For 20 crystals that contain sulfur, the bulk modulus and density shown below come from calculations with MACE-MPA-0+D3(BJ), run in MACE.

\begin{tabular}{lrrr}
\hline
crystal & structure & bulk modulus (GPa) & density (g/cm³) \\
\hline
MgS & rock salt & 87.28 & 2.75 \\
NbReWS6 & Cm & 58.20 & 6.65 \\
In2CdSe3S & P1 & 33.48 & 5.19 \\
LaYS3 & P3m1 & 67.36 & 4.39 \\
AlGaS3 & C2/m & 84.38 & 3.41 \\
Hf4TeSe6S & P3m1 & 26.95 & 7.55 \\
Zr2TiSe3S3 & P3m1 & 41.38 & 4.71 \\
Mg4HfTiS8 & P222\_1 & 70.12 & 3.39 \\
Cd4Hg4Te6SeS & Pmm2 & 40.82 & 6.67 \\
Bi2Sb2Te3S3 & C2/m & 29.97 & 6.42 \\
Al2SeS2 & Imm2 & 46.74 & 2.95 \\
In8Se7S & P3m1 & 27.66 & 5.23 \\
TiSn2SeS5 & P3m1 & 37.09 & 4.45 \\
ZrHfSN2 & Cm & 165.62 & 7.89 \\
Na2Al2SeS3 & C2 & 37.07 & 2.53 \\
BiSbTe2S & C2/m & 32.71 & 6.81 \\
Rb2KNaS6 & Cm & 20.62 & 2.59 \\
W2Mo2SeS7 & P3m1 & 69.86 & 6.59 \\
BiSb3S6 & Cm & 31.30 & 5.25 \\
In6Te2Se3S & Cm & 22.77 & 5.34 \\
\hline
\end{tabular}

Whatever connection there may be between bulk modulus and density, it does not show up in these numbers. Among the 3 crystals that contain aluminium, the mean density is 2.96 g/cm³. For all the others it is 5.40 g/cm³. ZrHfSN2 tops the list for density with 7.89 g/cm³, while Na2Al2SeS3 comes last with 2.53 g/cm³.